Table of minimum direct gap and width of the top valence band for crystals that contain tungsten

For 8 crystals that contain tungsten, the minimum direct gap and width of the top valence band were calculated with PBEsol, using the unnamed plane-wave code, and the results are collected in the following table.

```
crystal              minimum direct gap (eV)  top valence band width (eV)
WS2 (P6_3/mmc)                          1.92                          2.0
WS2 (2H-MoS2 type)                      1.92                          2.0
WSe2 (2H-MoS2 type)                     1.65                          1.6
WSe2 (P6_3/mmc)                         1.65                          1.6
WO3 (P4/nmm)                            0.58                          1.5
WO3 (Cmcm)                              1.43                          1.4
WO3 (P6/mmm)                            1.37                          1.1
WO3 (Pbcm)                              1.20                          0.8
```

For the 4 crystals that contain oxygen, the width of the top valence band averages 1.2 eV, against 1.8 eV for the other crystals. A tendency can be seen in the table: a larger width of the top valence band mostly comes with a larger minimum direct gap. WO3 (P4/nmm) and WO3 (P6/mmm) form an exception: with width of the top valence band values of 1.5 eV and 1.1 eV, the minimum direct gap of WO3 (P4/nmm) (0.58 eV) is smaller than that of WO3 (P6/mmm) (1.37 eV).